Table of volume per atom and density for crystals of two elements

AM05 calculations in ABACUS supplied the volume per atom and density of the 6 crystals of two elements in the following table. The mean atomic mass is not a calculated result. It follows directly from the chemical formula.

```
crystal           volume per atom (Å³)  mean atomic mass (u)  density (g/cm³)
SiO2 (R32)                       16.66                    20              2.0
NaCl (rock salt)                 22.96                    29              2.1
NiO (rock salt)                   8.55                    37              7.3
PbS (rock salt)                  26.09                   120              7.6
PbTe (rock salt)                 33.73                   167              8.2
HgS (rock salt)                  20.29                   116              9.5
```

Of the crystals in the table, PbTe has the largest volume per atom, at 33.73 Å³, and NiO the smallest, at 8.55 Å³. On the whole, the mean atomic mass is higher where the volume per atom is larger. SiO2 and NiO do not fit the pattern. With 16.66 Å³, SiO2 has a larger volume per atom than NiO with 8.55 Å³, yet the mean atomic mass of SiO2 (20 u) is lower than that of NiO (37 u).